Computed outward shift of the neighbours and maximum shift of a host atom: point defects in crystals that contain tungsten

The table lists outward shift of the neighbours and maximum shift of a host atom for 11 point defects in crystals that contain tungsten, calculated with PET-OMat-S in UPET 0.3.1.

| crystal | crystal structure | defect | mean outward shift of neighbours (Å) | max. shift of a host atom (Å) |
|---|---|---|---|---|
| W3MoO12 | P4mm | W vacancy (site 2 of 3), cell of 31 atoms | -0.32 | 1.803 |
| WP | WC type | W vacancy, cell of 35 atoms | -0.06 | 0.062 |
| WMo2Ge6 | C222 | W vacancy, cell of 35 atoms | -0.06 | 0.107 |
| WMoAsP3 | Cm | W vacancy, cell of 35 atoms | -0.03 | 0.257 |
| TaWMo2N4 | P-6m2 | W-on-Mo antisite, cell of 32 atoms | -0.01 | 0.013 |
| WP2 | C2/m | P vacancy (8-fold site), cell of 35 atoms | 0.00 | 0.111 |
| W2MoS6 | – | W vacancy (site 2 of 2), sheet, cell of 26 atoms | 0.01 | 0.052 |
| W3TeS5 | – | W vacancy (next to 6 S), sheet, cell of 26 atoms | 0.02 | 0.089 |
| WSi2 | I4/mmm | Si-on-W antisite, −3.6% biaxial strain in the (001) plane, cell of 27 atoms | 0.03 | 0.028 |
| IrWO5 | Amm2 | Ir-on-W antisite, cell of 28 atoms | 0.03 | 0.485 |
| ZrHf2W3N6 | P-6 | W vacancy (6-fold site), cell of 35 atoms | 0.14 | 0.152 |

The W vacancy in W3MoO12 has the largest maximum shift of a host atom in the table, 1.803 Å, and the W-on-Mo antisite in TaWMo2N4 the smallest, 0.013 Å. No clear trend links the maximum shift of a host atom to the outward shift of the neighbours in these crystals.